# Computed densities of states near the Fermi level of crystals that contain tin

The table below lists the densities of states near the Fermi level of 8 crystals that contain tin, calculated with revPBE in VASP 6.6.1. Structural relaxation was carried out separately, with PBEsol, prior to these calculations. The mean atomic mass is not a result of the calculations. It follows directly from the formula.

```
crystal     structure  mean atomic mass (u)  DOS within 0.2 eV of the Fermi level (states/eV per atom)
Ge3Sn             R3m                  84.1                                                      0.056
GeSn2C            R3m                  80.5                                                      0.183
AuPdSn8          C222                 125.3                                                      0.379
InPdSn2         P-3m1                 114.7                                                      0.403
Ti2HgSn          Pmmm                 103.8                                                      0.792
Tl2NiSnTe4      I-42m                 137.1                                                      0.796
Mn6GaSn         P-6m2                  64.8                                                      1.241
GaRu6Sn         P-6m2                  99.4                                                      1.333
```

Comparing the mean atomic mass with the density of states near the Fermi level across the table, no consistent relation emerges. The highest density of states near the Fermi level in the table belongs to GaRu6Sn (1.333 states/eV per atom), and the lowest to Ge3Sn (0.056 states/eV per atom).